Table: net spin moment per atom, density and volume per atom of crystals of three elements

The table below lists the net spin moment per atom, density and volume per atom of 8 crystals of three elements, calculated with SCAN in VASP. Note the mean atomic mass column: it comes straight from the formula rather than from the calculations.

```
crystal   structure  net moment per atom (μB)  density (g/cm³)  mean atomic mass (u)  volume per atom (Å³)
TiVP2          Imm2                     0.207             4.66                    40                  14.3
FeCoB          Fmmm                     1.202             7.96                    42                   8.7
KFe2As2      I4/mmm                     0.621             5.19                    60                  19.2
Fe2Ni9Pt     P4/mmm                     1.084            10.52                    70                  11.0
KMnSb        P4/nmm                     0.000             4.10                    72                  29.1
PrMg2Cd     Heusler                     0.651             5.25                    75                  23.9
CoNi6Pt        R-3m                     0.772            11.27                    76                  11.2
FeCo2Pt        C2/m                     1.819            12.21                    92                  12.5
```

If the crystals are compared in pairs, the one with the higher density usually also has the larger net spin moment per atom. Compare CoNi6Pt with FeCoB: CoNi6Pt has the higher density (11.27 g/cm³ against 7.96 g/cm³) but the smaller net spin moment per atom (0.772 μB against 1.202 μB).

FeCo2Pt has the largest net spin moment per atom in the table, at 1.819 μB, whereas the smallest net spin moment per atom belongs to KMnSb, at 0.000 μB. The mean net spin moment per atom is 1.181 μB among the 4 crystals that contain iron and 0.408 μB among the remainder.